**The density of states near the Fermi level, work function and mean nearest-neighbour distance of films with (100) faces**

The values in the table are the density of states near the Fermi level, work function and mean nearest-neighbour distance of 13 films with (100) faces, each calculated with PBE in the unnamed code.

```
crystal	crystal structure	film	DOS within 0.2 eV of the Fermi level (states/eV per atom)	work function (eV)	mean nearest-neighbour distance (Å)
HfTi2(100)	C2/m	10.6 Å	1.39	3.43	2.848
Al2Pt(100)	I4/mcm	12.2 Å	0.42	4.01	2.580
CuAuSn4Bi4(100)	C2	13.2 Å	0.45	4.08	2.825
Mo2SiGe(100)	–	10 Å, Mo at the surface	0.78	4.26	2.518
Ag3Sn(100)	Pmmn	7.3 Å	0.32	4.35	2.979
Ru4Si2GeSn(100)	–	10 Å, Sn at the surface	0.78	4.35	2.459
NiRuSiSn(100)	Pmn2_1	5.5 Å	0.60	4.41	2.358
LuRu2Si2(100)	I4/mmm	4.2 Å	1.02	4.43	2.476
Si3GeC2(100)	I-4m2	9.8 Å	0.14	4.49	1.966
CoCu(100)	C2/m	4.1 Å	0.96	4.76	2.412
NiSi(100)	Pnma	5.2 Å	0.72	4.92	2.284
RuWO4(100)	–	10 Å, O at the surface	0.64	5.55	1.928
TiRuO4(100)	Cmmm	6.5 Å	0.42	5.72	1.889
```

Among these crystals, HfTi2(100) had the highest density of states near the Fermi level, at 1.39 states/eV per atom, and Si3GeC2(100) the lowest, at 0.14 states/eV per atom. Across these crystals, the density of states near the Fermi level and the mean nearest-neighbour distance appeared to vary independently.